Ionisation energy, mean nearest-neighbour distance, electron affinity and surface energy for films with (100) faces

This table holds ionisation energy, mean nearest-neighbour distance, electron affinity and surface energy of 13 films with (100) faces. None of it is measured. I calculated everything with PBEsol in the unnamed plane-wave code.

| crystal | crystal structure | film | ionisation energy (eV) | mean nearest-neighbour distance (Å) | electron affinity (eV) | surface energy (J/m²) |
|---|---|---|---|---|---|---|
| PtSnTe4(100) | C2/m | 5.5 Å | 4.96 | 2.750 | 4.9 | 0.15 |
| Cu2SiS3(100) | Cmc2_1 | 16.2 Å | 5.12 | 2.159 | 3.7 | 0.26 |
| ZnCd2Te3(100) | Imm2 | 8.9 Å | 5.25 | 2.658 | 3.7 | 0.27 |
| Ag2HgGeSe4(100) | I-42m | 5.9 Å | 5.65 | 2.412 | 4.5 | 0.40 |
| Bi2SO2(100) | Pnnm | 3.8 Å | 5.02 | 2.248 | 3.4 | 0.41 |
| Sr2MgB2S6(100) | C2/m | 14.5 Å | 4.45 | 2.090 | 3.0 | 0.50 |
| Ca4Bi2O(100) | I4/mmm | 4.7 Å | 3.30 | 2.635 | 2.6 | 0.73 |
| Sr2ZnCu2S2O2(100) | I4/mmm | 7.9 Å | 4.18 | 2.221 | 3.4 | 0.81 |
| Sr2TiO4(100) | I4/mmm | 3.9 Å | 4.27 | 2.038 | 1.2 | 0.86 |
| Sr2ZrHfO6(100) | I4/m | 5.7 Å | 5.30 | 2.080 | 1.6 | 1.10 |
| HfSnO4(100) | Cmmm | 10.2 Å | 7.31 | 2.019 | 6.1 | 1.12 |
| MgSb2O6(100) | P4_2/mnm | 7.0 Å | 8.19 | 1.954 | 6.3 | 1.29 |
| SiGeO4(100) | P2_1 | 13.0 Å | 6.98 | 1.632 | 5.6 | 1.40 |

MgSb2O6(100) has the highest ionisation energy in the table, 8.19 eV. Ca4Bi2O(100) has the lowest, 3.30 eV. The electron affinity and the ionisation energy tend to rise together in this table.

PtSnTe4(100) and Sr2ZrHfO6(100) go against this. PtSnTe4(100) has the larger electron affinity (4.9 eV against 1.6 eV), yet its ionisation energy is lower: 4.96 eV against 5.30 eV. I split the table: 4 crystals contain strontium, with a mean ionisation energy of 4.55 eV. The rest have a mean of 5.75 eV.